# Results for crystals of space group Pmm2: density, volume per atom, Debye temperature and bulk modulus

The table below lists the density, volume per atom, Debye temperature and bulk modulus of 7 crystals of space group Pmm2, which I calculated with SevenNet-l3i5 in SevenNet.

```
crystal,density (g/cm³),volume per atom (Å³),elastic Debye temperature (K),bulk modulus (GPa)
VWCN,11.2,9.703,620.39,367.02
TaWCN,15.2,10.697,464.07,308.50
Mg3Mn2Cd3O8,5.8,11.620,459.02,137.44
Al2Ni2Cu3Ag,7.6,12.829,316.10,132.06
Zr2TeN,7.2,18.695,256.29,125.60
BaCaZr2O6,5.0,15.113,459.71,125.02
ZnHgTeSe,6.5,29.968,162.71,41.70
```

The Debye temperature and the volume per atom mostly move in opposite directions in this table: a higher Debye temperature usually goes with a smaller volume per atom. For BaCaZr2O6 and Mg3Mn2Cd3O8, the trend is reversed: BaCaZr2O6 has the higher Debye temperature of the two (459.71 K and 459.02 K), but the volume per atom of BaCaZr2O6 (15.113 Å³) is larger than that of Mg3Mn2Cd3O8 (11.620 Å³). The lowest Debye temperature in this set is that of ZnHgTeSe (162.71 K), and the highest is that of VWCN (620.39 K).